Crystals of space group Cm and their refractive index and Young's modulus

Below are 14 crystals of space group Cm. Their refractive index and Young's modulus were calculated with PBEsol. The program was VASP.

```
crystal        long-wavelength refractive index  Young's modulus (GPa)
YScAlInN4                                   3.0                 295.66
ScAlIn2N4                                   2.9                 291.66
ScAl3N4                                     2.3                 211.51
NbAl2SbO8                                   2.0                 199.82
Be6TeS5                                     2.4                 146.71
Sc2SiSnO7                                   1.9                 131.50
Zn3Al3As2PS3                                2.7                  97.50
NbIn2SbO8                                   2.1                  97.16
Mg2BeCdS4                                   2.2                  58.92
K2IBrO6                                     1.9                  38.93
Rb2IBrO6                                    1.9                  38.12
CaMg2CdS4                                   2.1                  31.85
CuAg2Se2C3SN3                               2.1                  24.83
NaLi2TaSe3S                                 1.7                   9.88
```

The Young's modulus and the refractive index tend to rise together. There may be exceptions. An exception is NbAl2SbO8. Its Young's modulus of 199.82 GPa is higher than the 58.92 GPa of Mg2BeCdS4. Its refractive index of 2.0 is lower than the 2.2 of Mg2BeCdS4. Zn3Al3As2PS3 and NbIn2SbO8 have nearly the same Young's modulus: 97.50 GPa and 97.16 GPa. Their refractive indices differ clearly: 2.7 and 2.1.